For 10 crystals that contain yttrium I ran PBEsol calculations in Quantum ESPRESSO to get the formation energy, density and volume per atom. The values are in the table. The mean atomic mass is not a result of the calculations. It follows from the formula.

| crystal | structure | mean atomic mass (u) | formation energy (eV/atom) | density (g/cm³) | volume per atom (Å³) |
|---|---|---|---|---|---|
| YRe2SiC | Cmcm | 100.3 | −0.4920 | 10.90 | 15.3 |
| BaCaY2Mg8 | P3m1 | 45.8 | −0.0654 | 2.78 | 27.4 |
| Y2Sc3N5 | I4/mmm | 38.3 | −1.9362 | 5.08 | 12.5 |
| YScGa2N4 | Pm | 41.2 | −1.0703 | 5.08 | 13.4 |
| Y4AlN5 | I4/mmm | 45.3 | −1.6018 | 5.60 | 13.4 |
| Y2SiGeO7 | C2/m | 35.5 | −3.0042 | 4.37 | 13.5 |
| LaYPt4Pb4 | P4mm | 183.7 | −0.4445 | 12.88 | 23.7 |
| YSc2AlN4 | I-4m2 | 32.7 | −1.6529 | 4.74 | 11.5 |
| Y2PCl3 | P4/mmm | 52.5 | −1.8143 | 3.34 | 26.1 |
| Y2CuAgO4 | P-3m1 | 51.7 | −2.3743 | 5.50 | 15.6 |

As a rough rule, a larger volume per atom comes with a higher mean atomic mass in these crystals. BaCaY2Mg8 and YRe2SiC do not fit the trend: volume per atom 27.4 Å³ against 15.3 Å³, yet mean atomic mass 45.8 u against 100.3 u, so the mean atomic mass of BaCaY2Mg8 is lower.